# Calculated mean nearest-neighbour distance and surface energy for films with (11-20) faces

Using MEAM in LAMMPS, we computed the mean nearest-neighbour distance and surface energy of 15 films with (11-20) faces. The table summarizes these results.

| crystal | crystal structure | film | mean nearest-neighbour distance (Å) | surface energy (J/m²) |
|---|---|---|---|---|
| NiCu(11-20) | WC type | 8.6 Å | 2.446 | 1.610 |
| TiAl2Ni3(11-20) | P-3m1 | 4.1 Å | 2.490 | 1.871 |
| Si5C3(11-20) | R3m | 4.8 Å | 1.825 | 2.043 |
| Ag(11-20) | R-3m | 7.1 Å | 2.777 | 0.968 |
| Si3C(11-20) | P3m1 | 8.5 Å | 2.072 | 1.822 |
| CoPt(11-20) | R-3m | 5.4 Å | 2.576 | 2.309 |
| FePd(11-20) | R-3m | 8.0 Å | 2.582 | 2.021 |
| CoPd(11-20) | WC type | 9.3 Å | 2.572 | 2.054 |
| Ti(11-20) | hcp | 4.4 Å | 2.770 | 2.511 |
| NiCu3(11-20) | R-3m | 6.2 Å | 2.463 | 1.531 |
| Co2Pd(11-20) | CdI2 type | 3.9 Å | 2.431 | 2.046 |
| Fe5Ni(11-20) | R-3m | 7.8 Å | 2.340 | 1.016 |
| FePt(11-20) | R-3m | 6.7 Å | 2.576 | 2.603 |
| AlN(11-20) | wurtzite | 9.3 Å | 1.877 | 1.784 |
| Al3Ni(11-20) | R-3m | 8.6 Å | 2.551 | 1.147 |

- The surface energy reaches its maximum of 2.603 J/m² for FePt(11-20). Its minimum, 0.968 J/m², belongs to Ag(11-20).
- We find no clear trend between the mean nearest-neighbour distance and the surface energy.
- A similar mean nearest-neighbour distance does not imply a similar surface energy here. FePt(11-20) and Al3Ni(11-20) have mean nearest-neighbour distances of 2.576 Å and 2.551 Å but surface energies of 2.603 J/m² and 1.147 J/m².